For 20 crystals of four elements we now have maximum zone-centre phonon frequency without LO shift, transverse speed of sound and Poisson's ratio, calculated at the PET-MAD-S 1.6 level in UPET. They are all in the table.

```json
[
  {"crystal": "Ba3HfSn2O9", "structure": "P-3m1", "max. phonon at Γ, no LO shift (cm⁻¹)": 782.4, "transverse speed of sound (km/s)": 3.711, "Poisson's ratio": 0.2292},
  {"crystal": "AlB3SbP3", "structure": "Amm2", "max. phonon at Γ, no LO shift (cm⁻¹)": 693.4, "transverse speed of sound (km/s)": 4.547, "Poisson's ratio": 0.2311},
  {"crystal": "ZrNbCN", "structure": "P3m1", "max. phonon at Γ, no LO shift (cm⁻¹)": 689.5, "transverse speed of sound (km/s)": 4.675, "Poisson's ratio": 0.2431},
  {"crystal": "Al6GaAs6P", "structure": "Cm", "max. phonon at Γ, no LO shift (cm⁻¹)": 421.4, "transverse speed of sound (km/s)": 3.301, "Poisson's ratio": 0.2523},
  {"crystal": "Ga4In4As3P5", "structure": "P1", "max. phonon at Γ, no LO shift (cm⁻¹)": 343.8, "transverse speed of sound (km/s)": 2.740, "Poisson's ratio": 0.2673},
  {"crystal": "Ga2In3As2P3", "structure": "Cm", "max. phonon at Γ, no LO shift (cm⁻¹)": 347.0, "transverse speed of sound (km/s)": 2.661, "Poisson's ratio": 0.2699},
  {"crystal": "CuGeAsS", "structure": "R3m", "max. phonon at Γ, no LO shift (cm⁻¹)": 372.7, "transverse speed of sound (km/s)": 2.629, "Poisson's ratio": 0.2856},
  {"crystal": "Cs2GeSnCl6", "structure": "P4/mmm", "max. phonon at Γ, no LO shift (cm⁻¹)": 235.8, "transverse speed of sound (km/s)": 1.914, "Poisson's ratio": 0.2920},
  {"crystal": "RbPb2PBr2", "structure": "P-6m2", "max. phonon at Γ, no LO shift (cm⁻¹)": 224.2, "transverse speed of sound (km/s)": 1.558, "Poisson's ratio": 0.2938},
  {"crystal": "KSr2AsCl2", "structure": "P-6m2", "max. phonon at Γ, no LO shift (cm⁻¹)": 206.5, "transverse speed of sound (km/s)": 1.961, "Poisson's ratio": 0.3020},
  {"crystal": "TaRuWC", "structure": "P-6m2", "max. phonon at Γ, no LO shift (cm⁻¹)": 659.6, "transverse speed of sound (km/s)": 2.827, "Poisson's ratio": 0.3126},
  {"crystal": "Nb2VCN2", "structure": "I4/mmm", "max. phonon at Γ, no LO shift (cm⁻¹)": 787.1, "transverse speed of sound (km/s)": 3.842, "Poisson's ratio": 0.3136},
  {"crystal": "Ta2NbSiC4", "structure": "P3m1", "max. phonon at Γ, no LO shift (cm⁻¹)": 788.6, "transverse speed of sound (km/s)": 3.244, "Poisson's ratio": 0.3175},
  {"crystal": "In2CuAsS2", "structure": "I-4m2", "max. phonon at Γ, no LO shift (cm⁻¹)": 302.7, "transverse speed of sound (km/s)": 2.265, "Poisson's ratio": 0.3209},
  {"crystal": "AlAgW2O8", "structure": "C2/c", "max. phonon at Γ, no LO shift (cm⁻¹)": 878.7, "transverse speed of sound (km/s)": 2.659, "Poisson's ratio": 0.3245},
  {"crystal": "AlAgTe2O8", "structure": "P2/c", "max. phonon at Γ, no LO shift (cm⁻¹)": 796.5, "transverse speed of sound (km/s)": 2.777, "Poisson's ratio": 0.3270},
  {"crystal": "MgCd5Se3S3", "structure": "P3m1", "max. phonon at Γ, no LO shift (cm⁻¹)": 326.1, "transverse speed of sound (km/s)": 1.822, "Poisson's ratio": 0.3655},
  {"crystal": "Ti2PdPtSi4", "structure": "Pm", "max. phonon at Γ, no LO shift (cm⁻¹)": 424.0, "transverse speed of sound (km/s)": 2.393, "Poisson's ratio": 0.3688},
  {"crystal": "KAgSnF6", "structure": "F-43m", "max. phonon at Γ, no LO shift (cm⁻¹)": 564.2, "transverse speed of sound (km/s)": 1.574, "Poisson's ratio": 0.3997},
  {"crystal": "AgAuPd2Sn", "structure": "P3m1", "max. phonon at Γ, no LO shift (cm⁻¹)": 192.6, "transverse speed of sound (km/s)": 1.289, "Poisson's ratio": 0.4192}
]
```

The maximum zone-centre phonon frequency without LO shift of AlAgW2O8 is highest in the table at 878.7 cm⁻¹, while that of AgAuPd2Sn is lowest at 192.6 cm⁻¹. On the whole, crystals with a higher maximum zone-centre phonon frequency without LO shift also have a higher transverse speed of sound, though not every pair follows this.

Not every pair follows it. For AlAgW2O8 the maximum zone-centre phonon frequency without LO shift is 878.7 cm⁻¹ and for ZrNbCN it is 689.5 cm⁻¹, but the transverse speed of sound of AlAgW2O8 (2.659 km/s) is lower than that of ZrNbCN (4.675 km/s). Same story for KAgSnF6 versus Ga4In4As3P5. The maximum zone-centre phonon frequency without LO shift of KAgSnF6 is higher, 564.2 cm⁻¹ compared with 343.8 cm⁻¹, but its transverse speed of sound is lower, at 1.574 km/s against 2.740 km/s for Ga4In4As3P5. If we group the 3 crystals that contain oxygen on their own, their maximum zone-centre phonon frequency without LO shift averages 819.2 cm⁻¹. The others average 445.8 cm⁻¹.